**Table of Young's modulus, Poisson's ratio and minimum optical phonon frequency: crystals of four elements**

The Young's modulus, Poisson's ratio and minimum optical phonon frequency below were calculated for 11 crystals of four elements with PET-OMAD-S, using UPET.

```
crystal      structure  Young's modulus (GPa)  Poisson's ratio  min. optical phonon at Γ (cm⁻¹)
LiMgAgSn         F-43m                     37           0.3885                           111.86
Mg2HgTe2Se       I-4m2                     29           0.3750                            22.54
LiLaGeP2          Pmmm                     51           0.3624                            74.41
Ti3TaSi2Ge2       Pmmm                    122           0.3528                           -40.62
Zn2HgTe2Se       I-4m2                     53           0.3231                            29.53
Al2InSbP2         P3m1                     71           0.3156                            58.66
GaInSbP           Pmm2                     66           0.3025                            56.16
Si5Ge4Sn3C4       P3m1                    122           0.2902                            34.16
InB5Sb5As           Cm                    132           0.2508                            49.16
NbWAsP3             Cm                    247           0.2461                           140.06
Ba2ZrTiO6        Fm-3m                    246           0.2442                           113.77
```

Poisson's ratio ranges from 0.2442 for Ba2ZrTiO6 to 0.3885 for LiMgAgSn. A higher Young's modulus tends to go with a lower Poisson's ratio. Against this tendency, the Young's modulus of Ti3TaSi2Ge2 exceeds that of GaInSbP (122 GPa against 66 GPa), while its Poisson's ratio is higher: 0.3528 against 0.3025.

Any negative value in the table is an imaginary frequency, which shows that the structure is not stable in this form.